Values of mean nearest-neighbour distance, maximum zone-centre phonon frequency without LO shift and density for 8 crystals that contain gallium follow. They were calculated with PET-OMat-S in UPET. The mean atomic mass column comes from the formula alone.

| crystal | structure | mean nearest-neighbour distance (Å) | max. phonon at Γ, no LO shift (cm⁻¹) | density (g/cm³) | mean atomic mass (u) |
|---|---|---|---|---|---|
| AlGa2In3Sb6 | C2 | 2.7536 | 277.5 | 5.17 | 103.5 |
| Al2Ga6PN7 | Cm | 1.9652 | 714.4 | 5.02 | 37.6 |
| AlGaAg2Te4 | Pc | 2.6995 | 303.1 | 5.41 | 102.9 |
| Ga2B2AsN3 | Pmm2 | 1.7720 | 979.6 | 4.62 | 34.8 |
| Ga2TlCuTe4 | I-42m | 2.7205 | 166.5 | 5.60 | 114.7 |
| YGa2N3 | C2/c | 2.1083 | 630.8 | 6.41 | 45.1 |
| GaAgSi | half-Heusler | 2.6463 | 205.7 | 5.99 | 68.6 |
| GaAl3N4 | Pm-3m | 2.0613 | 658.1 | 4.90 | 25.8 |

The maximum zone-centre phonon frequency without LO shift is highest for Ga2B2AsN3 (979.6 cm⁻¹) and lowest for Ga2TlCuTe4 (166.5 cm⁻¹). Where the mean nearest-neighbour distance is larger, the maximum zone-centre phonon frequency without LO shift is mostly lower. AlGa2In3Sb6 is an exception: its mean nearest-neighbour distance is larger than that of Ga2TlCuTe4 (2.7536 Å against 2.7205 Å), yet its maximum zone-centre phonon frequency without LO shift is higher (277.5 cm⁻¹ against 166.5 cm⁻¹).